We calculated work function and mean nearest-neighbour distance for 8 films that contain aluminium. All values come from LDA calculations carried out in SIESTA.

```
crystal         crystal structure                     film  work function (eV)  mean nearest-neighbour distance (Å)
Li5Al9Pb6(100)                  –  10 Å, Pb at the surface                3.89                                2.753
TiAl2(010)                   Cmmm                   12.1 Å                4.20                                2.684
AlRh(110)                       –   8 Å, Al at the surface                4.87                                2.522
MgAl2Cu(001)                    –  14 Å, Al at the surface                4.22                                2.514
Ti2Al5Ni7(110)                  –  14 Å, Ti at the surface                3.99                                2.440
AlP(11-20)              NiAs type                    8.9 Å                5.32                                2.422
Al7Pt2Rh2(001)                  –   9 Å, Pt at the surface                4.72                                2.400
AlCo(110)               CsCl type                    7.9 Å                4.91                                2.390
```

As a rule, though not without exceptions, the mean nearest-neighbour distance is smaller for crystals whose work function is larger. The tendency does not hold for AlRh(110) and Ti2Al5Ni7(110). Although the work function of AlRh(110) is larger (4.87 eV compared with 3.99 eV), its mean nearest-neighbour distance of 2.522 Å is larger than the 2.440 Å of Ti2Al5Ni7(110). The largest mean nearest-neighbour distance in the table belongs to Li5Al9Pb6(100) (2.753 Å), the smallest to AlCo(110) (2.390 Å).